Table of mean nearest-neighbour distance and surface energy for films that contain indium

Below are the mean nearest-neighbour distance and surface energy of 12 films that contain indium, all calculated with MACE-MPA-0+D3(BJ) in MACE 0.3.16.

```
crystal          crystal structure    film  mean nearest-neighbour distance (Å)  surface energy (J/m²)
AlIn2Cu3O6(100)               C2/m  14.3 Å                                1.891                   1.92
TaInO4(001)                   P2/c   5.2 Å                                1.930                   1.38
InN(10-10)                wurtzite   9.2 Å                                2.125                   1.56
Sc4InN5(100)                  C2/m  18.4 Å                                2.157                   3.43
CuInS2(110)                  I-42d   7.9 Å                                2.306                   0.67
GaInS3(11-20)                  R3c   9.5 Å                                2.334                   0.55
InP(110)               zinc blende   8.4 Å                                2.521                   0.76
InS(010)                      Pnnm  10.7 Å                                2.584                   0.85
In5SbAs2P2(100)              I-4m2   8.6 Å                                2.595                   0.65
InAs(11-20)               wurtzite   6.5 Å                                2.631                   0.64
InSb(110)              zinc blende   4.6 Å                                2.813                   0.50
InSe(010)                     Pnnm   5.5 Å                                2.822                   0.50
```

Of all the crystals here, InSe(010) has the largest mean nearest-neighbour distance (2.822 Å) and AlIn2Cu3O6(100) the smallest (1.891 Å). On the whole, the surface energy falls as the mean nearest-neighbour distance rises in this table. Sc4InN5(100) doesn't follow this. Its mean nearest-neighbour distance is larger than that of TaInO4(001) (2.157 Å against 1.930 Å), yet its surface energy, 3.43 J/m², is higher than the 1.38 J/m² of TaInO4(001).